This table covers 11 films with (010) faces. The columns give minimum direct gap and ionisation energy, calculated with LDA using GPAW 26.7.0. The crystal structures were relaxed beforehand with r2SCAN.

| crystal | crystal structure | film | minimum direct gap (eV) | ionisation energy (eV) |
|---|---|---|---|---|
| Ga4InP5(010) | Cm | 7.8 Å | 1.42 | 5.54 |
| Al3Ga2P5(010) | Cm | 7.7 Å | 1.52 | 5.78 |
| Si4GeSn(010) | Imm2 | 18.0 Å, H-capped | 0.40 | 4.11 |
| Pb4Te2SeS(010) | C2/m | 8.8 Å | 1.10 | 4.77 |
| SiGeO4(010) | Cmmm | 12.3 Å | 2.29 | 7.97 |
| TlBS3(010) | P2_1/c | 11.8 Å | 1.97 | 4.79 |
| PbF2(010) | Pnma | 3.9 Å | 4.66 | 6.84 |
| Si3Ge(010) | Pmc2_1 | 20.1 Å, H-capped | 0.47 | 4.42 |
| Al4Sb2AsP(010) | Cm | 10.4 Å | 0.84 | 5.05 |
| CaC2(010) | C2/c | 8.2 Å | 2.02 | 5.59 |
| PbSO3(010) | P2_1/m | 10.8 Å | 2.85 | 6.05 |

The ionisation energy ranges from 4.11 eV for Si4GeSn(010) to 7.97 eV for SiGeO4(010). Where the ionisation energy is higher, the minimum direct gap is usually larger too. The tendency does not hold for Ga4InP5(010) and TlBS3(010). Ga4InP5(010) has a higher ionisation energy (5.54 eV vs. 4.79 eV). Its minimum direct gap is nonetheless smaller (1.42 eV vs. 1.97 eV).